## Table of Fermi velocity and density of states near the Fermi level for crystals that contain palladium

Listed below are 11 crystals that contain palladium together with their Fermi velocity and density of states near the Fermi level, as obtained from calculations with PBEsol in FLEUR. The geometries were not optimized with the present method. They had been relaxed with PBE in advance. The column for mean atomic mass requires no calculation, since it is determined by the chemical formula.

| crystal | structure | mean Fermi velocity (×10⁵ m/s) | mean atomic mass (u) | DOS within 0.2 eV of the Fermi level (states/eV per atom) |
|---|---|---|---|---|
| LiPd2Sb | Heusler | 7.67 | 85.39 | 0.423 |
| PdSi | P4/nmm | 7.00 | 67.25 | 0.254 |
| PdPtSi | I-4m2 | 6.73 | 109.86 | 0.439 |
| NaPdPtSb | P3m1 | 5.04 | 111.56 | 0.534 |
| PdS | wurtzite | 4.20 | 69.24 | 0.904 |
| PdS | NiAs type | 3.69 | 69.24 | 0.508 |
| ScPd3 | Cu3Au type | 3.65 | 91.05 | 0.666 |
| Co3Pd | P-6m2 | 2.94 | 70.80 | 1.045 |
| Ni3Pd | Cu3Au type | 2.54 | 70.62 | 1.715 |
| NiPd | C2/m | 2.30 | 82.56 | 1.588 |
| CoNi2Pd | F-43m | 2.12 | 70.68 | 1.393 |

The Fermi velocity and the density of states near the Fermi level show a broad tendency to run in opposite directions. Crystals with a higher Fermi velocity mostly have a lower density of states near the Fermi level. Against this tendency, Ni3Pd has a higher Fermi velocity than CoNi2Pd (2.54 ×10⁵ m/s and 2.12 ×10⁵ m/s) but a higher density of states near the Fermi level (1.715 states/eV per atom and 1.393 states/eV per atom). Separating out the 3 crystals that contain nickel gives a mean density of states near the Fermi level of 1.565 states/eV per atom for this subset and 0.597 states/eV per atom for the others. Of all crystals listed, Ni3Pd shows the highest density of states near the Fermi level (1.715 states/eV per atom). At the other end of the range stands PdSi, with 0.254 states/eV per atom.